Listed are 9 crystals of space group I-42m that contain tellurium with their formation energy and lattice parameter a, all calculated with LDA as implemented in SIESTA 5.4.2.

```
crystal     formation energy (eV/atom)  a (Å)
Cd4TeSeS2                       -0.531   6.01
AlCd2AgTe4                      -0.265   6.34
Zn2GaAgTe4                      -0.202   6.11
Ga3InTe4                        -0.199   7.93
CdAg2GeTe4                      -0.006   6.29
CdCu2SiTe4                      -0.006   6.08
Cu2HgSiTe4                       0.015   6.10
Ag2HgSiTe4                       0.035   6.17
Au2HgSiTe4                       0.137   6.23
```

Knowing the formation energy of a crystal here says little about its lattice parameter a. Along Cu2HgSiTe4 6.10 Å, Ag2HgSiTe4 6.17 Å, Au2HgSiTe4 6.23 Å, where only one element changes down its group, the lattice parameter a rises at each step. Ga3InTe4 has the largest lattice parameter a in the table (7.93 Å), and Cd4TeSeS2 has the smallest lattice parameter a (6.01 Å).